Band gaps of crystals of space group Cm that contain sulfur

Below are band gaps of 9 crystals of space group Cm that contain sulfur. They come from GLLB-SC calculations run in GPAW 26.7.0. The crystal structures were relaxed beforehand with PBE+D3(BJ). The mean atomic mass is not a result of the calculations. It follows from the formula.

| crystal | band gap (eV) | mean atomic mass (u) |
|---|---|---|
| W4Te3S5 | 1.02 | 107 |
| PtW2Se2S4 | 0.42 | 94 |
| BiSbS3 | 1.47 | 85 |
| MoTeS | 1.06 | 85 |
| Mo4Te3SeS4 | 0.29 | 81 |
| Mo3Se5S | 1.16 | 79 |
| W3MoS8 | 1.32 | 75 |
| Ga3Se2S | 1.83 | 67 |
| Cd2SbPS6 | 2.55 | 57 |

As a tendency, a larger band gap goes with a lower mean atomic mass. W4Te3S5 and Mo4Te3SeS4 go against the tendency. The band gap is larger for W4Te3S5, at 1.02 eV against 0.29 eV. Its mean atomic mass is still higher, at 107 u against 81 u. BiSbS3 and Mo3Se5S form one more exception. BiSbS3 has the larger band gap of the two, 1.47 eV against 1.16 eV. Its mean atomic mass is higher all the same, 85 u against 79 u. The mean band gap is 0.79 eV among the 3 crystals that contain tellurium. It is 1.46 eV among the others.